# Computed distance to the site's neighbours and substitution energy for point defects in crystals that contain tellurium

This table holds distance to the site's neighbours and substitution energy for 6 point defects in crystals that contain tellurium. The calculations used r2SCAN as implemented in the unnamed plane-wave code.

| crystal | crystal structure | defect | mean distance to neighbours (Å) | substitution energy (eV) |
|---|---|---|---|---|
| Zn3TeSeS | P3m1 | Bi-doped, cell of 36 atoms | 2.685 | 3.147 |
| NaSc2AgTe4 | P4/mmm | Br-doped, cell of 32 atoms | 3.091 | −0.312 |
| ZnTe | zinc blende | Sn-doped, cell of 32 atoms | 3.024 | 1.934 |
| SiTe2 | – | Sn-doped, sheet, cell of 24 atoms | 2.766 | −0.086 |
| MgPbTeSe | R3m | Al-doped, cell of 28 atoms | 2.967 | 1.173 |
| Sr5TeSe4 | I4/m | S-doped, cell of 40 atoms | 3.110 | −0.109 |

The largest distance to the site's neighbours is found for S-doped Sr5TeSe4 (3.110 Å), the smallest distance to the site's neighbours for Bi-doped Zn3TeSeS (2.685 Å). Crystals with a larger distance to the site's neighbours mostly have a lower substitution energy. Compare Sn-doped ZnTe and Sn-doped SiTe2. Sn-doped ZnTe has a larger distance to the site's neighbours (3.024 Å, against 2.766 Å for Sn-doped SiTe2), but a higher substitution energy (1.934 eV, against −0.086 eV). The energies refer to neutral defects. Atoms added or removed come from or go to the pure elements.